Below are 13 crystals of three elements with their minimum direct gap, effective electron mass and effective hole mass. The values come from calculations with LDA, run in CP2K 2026.2. The geometries come from an earlier relaxation with PBEsol. Unlike the other values, the mean atomic mass follows directly from the formula.

| crystal | minimum direct gap (eV) | electron mass (mₑ) | mean atomic mass (u) | hole mass (mₑ) |
|---|---|---|---|---|
| Y4InN5 (Immm) | 0.736 | 0.3 | 54.05 | 0.49 |
| LaScO3 (C2/c) | 3.912 | 0.9 | 46.37 | 0.85 |
| Ge2SiN4 (P2_1/m) | 3.155 | 0.4 | 32.77 | 1.31 |
| PbGeO3 (C2/m) | 1.365 | 0.6 | 65.57 | 0.57 |
| CaZn2As2 (P-3m1) | 0.391 | 0.2 | 64.14 | 0.14 |
| Al3SbAs2 (P3m1) | 0.356 | 0.2 | 58.76 | 0.27 |
| MgZnSe2 (R3m) | 1.399 | 0.1 | 61.91 | 0.27 |
| Ca2Zn3O5 (R3m) | 1.226 | 0.2 | 35.63 | 0.96 |
| YCuSe2 (P2_1/c) | 0.802 | 0.2 | 77.60 | 0.28 |
| Ge2N2O (Cmc2_1) | 2.898 | 0.3 | 37.85 | 1.79 |
| Sn2OF2 (P4_2/nmc) | 2.264 | 0.5 | 58.28 | 1.32 |
| Sc3GaN4 (R-3m) | 1.448 | 0.3 | 32.58 | 0.63 |
| SiC3O8 (C2) | 6.537 | 1.7 | 16.01 | 1.75 |

Crystals with a larger effective hole mass mostly have a larger minimum direct gap too. An exception is Sn2OF2. It has a larger effective hole mass than LaScO3 (1.32 mₑ and 0.85 mₑ), yet a smaller minimum direct gap (2.264 eV and 3.912 eV). Y4InN5 against MgZnSe2 is a further exception. For Y4InN5 the effective hole mass is 0.49 mₑ, for MgZnSe2 it is 0.27 mₑ, so Y4InN5 has the larger effective hole mass. The minimum direct gap of Y4InN5 is 0.736 eV, which is smaller than 1.399 eV. At 1.79 mₑ, the effective hole mass of Ge2N2O is the largest here. The effective hole mass of CaZn2As2, 0.14 mₑ, is the smallest. Of these crystals, 6 contain oxygen. Their mean effective hole mass is 1.21 mₑ, against 0.48 mₑ for the others.